Listed here are 16 crystals of two elements together with their formation energy and density of states near the Fermi level. The calculations used PBEsol as implemented in CP2K 2026.2. Only the mean atomic mass is not calculated. It is fixed by the formula.

```
crystal   structure  formation energy (eV/atom)  DOS within 0.2 eV of the Fermi level (states/eV per atom)  mean atomic mass (u)
CaTl3    Cu3Au type                       −0.29                                                       0.55                 163.3
TiNi         P2_1/m                       −0.44                                                       0.72                  53.3
Hg2Ir        P4/mmm                        0.22                                                       0.47                 197.8
NbNi4          I4/m                       −0.24                                                       1.12                  65.5
IrPb         P6/mmm                        0.50                                                       0.43                 199.7
NbMn           R-3m                        0.33                                                       0.96                  73.9
Si5C3           R3m                        0.14                                                       0.17                  22.1
V8Cr         I4/mmm                       −0.02                                                       1.57                  51.1
Ni3Sn4         C2/m                       −0.13                                                       0.40                  93.0
ZrCd2        I4/mmm                       −0.16                                                       0.60                 105.3
WMo            R-3m                        0.42                                                       0.74                 139.9
TaN       rock salt                       −1.21                                                       0.39                  97.5
AlAg           R-3m                       −0.07                                                       0.35                  67.4
Cu3Pt2        P-3m1                        0.18                                                       0.98                 116.2
Hf2Ge        I4/mcm                       −0.69                                                       0.39                 143.2
Ta3Nb        P4/mmm                        0.01                                                       1.37                 158.9
```

Formation energy does not follow density of states near the Fermi level in any clear way here.